**Crystals with the fluorite structure: calculated density, elastic constant C12 and lattice parameter a**

Using UPET 0.3.1 at the PET-OMat-S level, we calculated the density, elastic constant C12 and lattice parameter a of 8 crystals with the fluorite structure. The results are tabulated below.

| crystal | density (g/cm³) | C12 (GPa) | a (Å) |
|---|---|---|---|
| NiMo2 | 8.800 | 208.26 | 5.740 |
| CuW2 | 14.520 | 205.09 | 5.821 |
| PdSi2 | 5.530 | 139.10 | 5.802 |
| FeCu2 | 7.056 | 104.93 | 5.563 |
| CoGe2 | 7.505 | 99.51 | 5.654 |
| ZrO2 | 6.107 | 93.87 | 5.118 |
| ZrS2 | 4.200 | 40.32 | 6.263 |
| ZrSe2 | 5.743 | 32.50 | 6.605 |

The density and the elastic constant C12 broadly move together: crystals with a higher density mostly show a higher elastic constant C12. CoGe2 and PdSi2 go against this tendency. CoGe2 has the higher density (7.505 g/cm³ against 5.530 g/cm³), yet its elastic constant C12 is lower (99.51 GPa against 139.10 GPa). The elastic constant C12 decreases at each step along ZrO2 93.87 GPa, ZrS2 40.32 GPa, ZrSe2 32.50 GPa, in which a single element is replaced by the next one down its group. The 3 crystals that contain zirconium have a mean elastic constant C12 of 55.56 GPa, compared with 151.38 GPa for the rest.